The minimum direct gap and formation energy of crystals of space group I-4m2

In this table you will find 11 crystals of space group I-4m2. I computed their minimum direct gap and formation energy with LAK, running VASP. I have included the mean atomic mass, but it was not calculated in the same sense as the other columns. It comes from the formula alone.

```
crystal     minimum direct gap (eV)  mean atomic mass (u)  formation energy (eV/atom)
Ga2InB2As5                     0.64                    65                     -0.0633
Si3Ge5Sn2                      0.54                    68                      0.1010
SiGe                           1.06                    50                      0.6355
Ga2InB2N5                      2.18                    35                     -0.3446
Al5AsP4                        2.39                    33                     -0.7213
Hf2TiSiO8                      4.18                    47                     -3.5452
Ga5As4P                        1.27                    68                     -0.4984
Al5As4P                        2.29                    47                     -0.6152
Ga5AsP4                        2.11                    55                     -0.5561
Mg2ZnTe3                       2.43                    83                     -0.8387
HfSi2GeO8                      2.26                    36                     -2.7641
```

The minimum direct gap ranges from 0.54 eV for Si3Ge5Sn2 up to 4.18 eV for Hf2TiSiO8. As a rough rule, the higher the formation energy, the smaller the minimum direct gap, with some exceptions. Not every pair fits. For Al5AsP4 and HfSi2GeO8 the formation energy is -0.7213 eV/atom and -2.7641 eV/atom, the minimum direct gap 2.39 eV and 2.26 eV, so Al5AsP4 has the larger minimum direct gap in spite of its higher formation energy. Of the crystals in the table, 3 contain germanium. Their mean minimum direct gap is 1.29 eV, against 2.19 eV for the remaining ones.